Here are 13 crystals of space group P-6c2 with their lattice parameter a and maximum atomic spin moment. The values come from PBE+U calculations run in VASP 6.6.1. The mean atomic mass column isn't a calculated result. It follows directly from the formula.

| crystal | a (Å) | mean atomic mass (u) | max. spin moment of an atom (μB) |
|---|---|---|---|
| KBe3CoF9 | 6.70 | 21 | 2.82 |
| SrVGe3O9 | 6.74 | 36 | 1.01 |
| RbBe3CoF9 | 6.79 | 24 | 2.82 |
| RbCoP3O9 | 6.81 | 27 | 2.79 |
| BaVGe3O9 | 6.88 | 39 | 1.00 |
| CsBe3CoF9 | 6.92 | 28 | 2.82 |
| NaFeAs3O9 | 6.93 | 32 | 3.76 |
| RbCoHg3F9 | 7.01 | 66 | 2.78 |
| CsMnP3O9 | 7.01 | 30 | 4.67 |
| KZn3FeF9 | 7.19 | 33 | 3.79 |
| RbMnAs3O9 | 7.20 | 36 | 4.62 |
| RbMg3NiF9 | 7.29 | 28 | 1.85 |
| RbCaV3O9 | 7.50 | 30 | 0.00 |

Within this table, knowing the mean atomic mass doesn't help much in guessing the maximum atomic spin moment. For the 3 crystals that contain vanadium, the maximum atomic spin moment averages 0.67 μB. The others average 3.27 μB.